Below you will find band gaps of 10 crystals of two elements. The numbers come from PBE+D3(BJ) calculations run in the unnamed plane-wave code. The mean atomic mass column is worked out from the formula and is not an output of the calculations.

```
crystal  structure  band gap (eV)  mean atomic mass (u)
AuI       P4_2/ncm            1.3                161.94
Ga3Se         P4mm            0.0                 72.03
InAs4       P4/mmm            0.0                 82.90
TiS3        P2_1/m            0.2                 36.01
LiH      CsCl type            0.7                  3.97
Ga2O3     corundum            2.6                 37.49
Sb2Se3        Pnma            0.9                 96.09
PtAs2         Pa-3            0.3                114.97
SiPb     rock salt            0.0                117.64
CuAu        P4/mmm            0.0                130.26
```

We could not find any clear link between band gap and mean atomic mass in these results.